This entry lists 8 crystals that contain niobium together with their mean nearest-neighbour distance, band gap, effective electron mass and density, which I obtained from WC calculations in SIESTA.

```
crystal           structure  mean nearest-neighbour distance (Å)  band gap (eV)  electron mass (mₑ)  density (g/cm³)
Li2TaNbO6                C2                                1.985            3.6                1.68             5.35
TaNbP2O10              P4mm                                1.624            3.1                1.39             4.94
NbAlO4                 P2/c                                1.900            3.1                1.35             5.05
Sr2ScNbO6              Amm2                                2.105            1.2                0.84             5.12
NbPO5                  C2/c                                1.658            2.8                0.84             3.79
KNbO3                   R3m                                2.090            1.8                0.56             4.65
TaNbH2O6                R-3                                1.562            2.0                0.53             6.94
KNbO3      cubic perovskite                                2.161            1.4                0.37             4.70
```

As a rule, a larger effective electron mass goes with a larger band gap in this table. Compare Sr2ScNbO6 with TaNbH2O6: the first has the larger effective electron mass (0.84 mₑ against 0.53 mₑ) and still the smaller band gap (1.2 eV against 2.0 eV). The 3 crystals that contain tantalum have a mean effective electron mass of 1.20 mₑ, the others one of 0.79 mₑ. Of all entries, Li2TaNbO6 comes out with the largest effective electron mass (1.68 mₑ), while KNbO3 (cubic perovskite) has the smallest (0.37 mₑ). As a rule, band gaps from WC fall short of the measured ones.